## Computed effective electron mass, minimum direct gap and formation energy for crystals of space group P-62m

I calculated the effective electron mass, minimum direct gap and formation energy of 6 crystals of space group P-62m with PBE, running GPAW, and set out the values in the table below.

```
crystal   electron mass (mₑ)  minimum direct gap (eV)  formation energy (eV/atom)
Rb5CuSe3                0.23                      0.4                     -0.8356
Rb5AgSe3                0.26                      1.0                     -0.8416
PbBPF10                 1.29                      5.9                     -2.6202
NaS                     0.38                      1.6                     -0.8443
SrBPF10                 0.69                      7.3                     -3.0103
Rb5AuSe3                0.25                      0.7                     -0.8371
```

I find no exception to the rule that the order by minimum direct gap is the reverse of the order by formation energy here. The 3 crystals that contain selenium have a mean formation energy of -0.8381 eV/atom, the others one of -2.1583 eV/atom. The formation energy ranges from -3.0103 eV/atom for SrBPF10 to -0.8356 eV/atom for Rb5CuSe3. Stepping down the group in Rb5CuSe3 -0.8356 eV/atom, Rb5AgSe3 -0.8416 eV/atom, Rb5AuSe3 -0.8371 eV/atom does not change the formation energy in a uniform direction.